For 11 crystals of space group R3m, the longitudinal speed of sound, elastic constant C33 and shear modulus were obtained from PBEsol calculations carried out with VASP, and the results are collected in the following table.

```
crystal	longitudinal speed of sound (km/s)	C33 (GPa)	shear modulus (GPa)
InBP2	5.7	243	43
Al5As2P3	6.9	156	43
Al4GaSb3P2	5.2	126	34
ScCdPS	4.6	95	12
MgSnSeC	4.0	87	16
Cd5Te2SeS2	3.5	81	15
Sn2Pb3Se3S2	3.7	80	31
SnTe	3.7	69	31
GePbSeS	3.5	68	24
GeS	4.8	58	39
SrSbH	3.3	44	15
```

A higher longitudinal speed of sound is usually accompanied by a higher elastic constant C33 in this table. Not every pair follows the trend. GeS, whose longitudinal speed of sound is higher than that of Cd5Te2SeS2 (4.8 km/s versus 3.5 km/s), has an elastic constant C33 of 58 GPa, which is lower than the 81 GPa found for Cd5Te2SeS2. At the upper end of the range of longitudinal speeds of sound stands Al5As2P3 with 6.9 km/s, and at the lower end SrSbH with 3.3 km/s.